Listed here are the volume per atom and formation energy of 10 crystals of four elements. All values were obtained from PBE calculations run in CP2K.

| crystal | structure | volume per atom (Å³) | formation energy (eV/atom) |
|---|---|---|---|
| YTaSi2O8 | I-4m2 | 11.22 | −2.939 |
| Li2Nb2PbO7 | I4/mmm | 12.35 | −2.304 |
| Sr2TiSnO6 | Fm-3m | 13.22 | −2.595 |
| Sr3HfTiO7 | I4mm | 14.17 | −3.197 |
| Ba2YNbO6 | Fm-3m | 15.61 | −3.106 |
| CaGaSiH | P3m1 | 17.39 | −0.369 |
| Ca2Ir2S5O | Amm2 | 18.00 | −1.052 |
| KTiSn2O6 | Amm2 | 20.34 | −1.718 |
| Al2Cu2TeSe3 | C2 | 23.78 | −0.534 |
| Al3In2Sb2P3 | Cm | 26.66 | −0.299 |

- A higher formation energy mostly goes together with a larger volume per atom in this table.
- Exceptions exist, such as Li2Nb2PbO7 compared with Ba2YNbO6. The formation energy of Li2Nb2PbO7 (−2.304 eV/atom) is higher than that of Ba2YNbO6 (−3.106 eV/atom), but its volume per atom (12.35 Å³) is smaller than 15.61 Å³.
- This is also observed for YTaSi2O8 and Sr3HfTiO7. Here, YTaSi2O8 is found to have the higher formation energy of the two (−2.939 eV/atom, against −3.197 eV/atom for Sr3HfTiO7), but a volume per atom of 11.22 Å³, which is smaller than the 14.17 Å³ of Sr3HfTiO7.
- A mean formation energy of −2.416 eV/atom is obtained for the 7 crystals that contain oxygen, compared with −0.401 eV/atom for the others.
- The highest formation energy in the table is found for Al3In2Sb2P3 (−0.299 eV/atom), and the lowest formation energy for Sr3HfTiO7 (−3.197 eV/atom).